**Results for crystals that contain rhodium: Fermi velocity and density of states near the Fermi level**

This table gives calculated values, not measured ones: the Fermi velocity and density of states near the Fermi level of 12 crystals that contain rhodium, obtained with PBE in FLEUR. Before these calculations, we relax all crystal structures with PBEsol. The mean atomic mass in the table follows from the formula and is not a calculated result.

| crystal | structure | mean atomic mass (u) | mean Fermi velocity (×10⁵ m/s) | DOS within 0.2 eV of the Fermi level (states/eV per atom) |
|---|---|---|---|---|
| Ga2RhRu | Heusler | 85.9 | 7.804 | 0.280 |
| Al2RhRu | Heusler | 64.5 | 8.070 | 0.281 |
| Li2GaRh | F-43m | 46.6 | 7.854 | 0.327 |
| RhSn | NiAs type | 110.8 | 7.751 | 0.371 |
| TaRh2Ir | P4/mmm | 144.7 | 5.718 | 0.452 |
| Al3Rh | P-6m2 | 46.0 | 5.335 | 0.485 |
| TaRh3 | Cu3Au type | 122.4 | 5.394 | 0.519 |
| NbRh | P4/mmm | 97.9 | 6.205 | 0.808 |
| HfRh3 | Cu3Au type | 121.8 | 4.397 | 0.860 |
| AgRh | Cmmm | 105.4 | 3.469 | 1.321 |
| Co2RhIr | R-3m | 103.2 | 3.561 | 1.419 |
| CoRh | R-3m | 80.9 | 3.608 | 1.487 |

Of all entries, Al2RhRu reaches the highest Fermi velocity (8.070 ×10⁵ m/s), while AgRh shows the lowest (3.469 ×10⁵ m/s). The table shows a tendency for the density of states near the Fermi level to decrease as the Fermi velocity increases. Counter to this tendency, the density of states near the Fermi level of NbRh (0.808 states/eV per atom) is higher than that of Al3Rh (0.485 states/eV per atom), even though the Fermi velocity of NbRh is higher (6.205 ×10⁵ m/s vs 5.335 ×10⁵ m/s).